This table collects calculated values for 10 crystals of space group P4/mmm. The properties shown are longitudinal speed of sound and shear modulus, and every value comes from PET-OMat-S calculations in UPET 0.3.1.

<table>
<tr><th>crystal</th><th>longitudinal speed of sound (km/s)</th><th>shear modulus (GPa)</th></tr>
<tr><td>Mn4FeCo3</td><td>6.008</td><td>96.1</td></tr>
<tr><td>TaAl2Ru3</td><td>5.916</td><td>112.3</td></tr>
<tr><td>TiMo3</td><td>5.576</td><td>49.5</td></tr>
<tr><td>Ga2RhRu</td><td>5.417</td><td>83.7</td></tr>
<tr><td>PdIr</td><td>4.916</td><td>117.0</td></tr>
<tr><td>TiAlPt2</td><td>4.505</td><td>62.0</td></tr>
<tr><td>Na2CaIN</td><td>4.503</td><td>24.9</td></tr>
<tr><td>InFePd6</td><td>4.447</td><td>50.6</td></tr>
<tr><td>LaPd2As2</td><td>3.891</td><td>26.3</td></tr>
<tr><td>Sn4Te2SeS</td><td>3.670</td><td>21.5</td></tr>
</table>

As a rule, crystals with a higher shear modulus also have a higher longitudinal speed of sound, though the rule does not hold in every case. PdIr does not follow this pattern. Its shear modulus of 117.0 GPa is higher than the 96.1 GPa of Mn4FeCo3, yet its longitudinal speed of sound, 4.916 km/s, is lower than that of Mn4FeCo3 (6.008 km/s). The crystal with the highest longitudinal speed of sound is Mn4FeCo3 (6.008 km/s), and the one with the lowest longitudinal speed of sound is Sn4Te2SeS (3.670 km/s).